Listed here are 9 boron-doped crystals that contain oxygen with their maximum atomic spin moment and maximum gap near the Fermi level. I obtained every value from r2SCAN calculations run in VASP 6.6.1.

```
crystal,crystal structure,defect,max. spin moment of an atom (μB),max. gap near the Fermi level (eV)
CO2,P3_121,"B-doped, cell of 54 atoms",0.12,6.869
SiO2,P3_221,"B-doped, cell of 27 atoms",0.27,6.184
CaZnC2O6,R-3,"B-doped, cell of 40 atoms",0.22,4.530
ZrSiO4,I4_1/a,"B-doped, cell of 60 atoms",0.18,4.346
Mg2SiSnO6,R3,"B-doped, cell of 40 atoms",0.22,3.723
MgZnSiO4,Cm,"B-doped, cell of 28 atoms",0.34,3.089
CaGe2O5,P-1,"B-doped, cell of 32 atoms",0.47,2.345
MgO2,Pa-3,"B-doped, cell of 48 atoms",0.14,2.340
BaO2,I4/mmm,"B-doped, cell of 24 atoms",0.18,2.143
```

In this set, knowing the maximum atomic spin moment of a crystal tells little about its maximum gap near the Fermi level. At the top end of maximum gap near the Fermi level is B-doped CO2 with 6.869 eV. At the bottom end is B-doped BaO2 with 2.143 eV.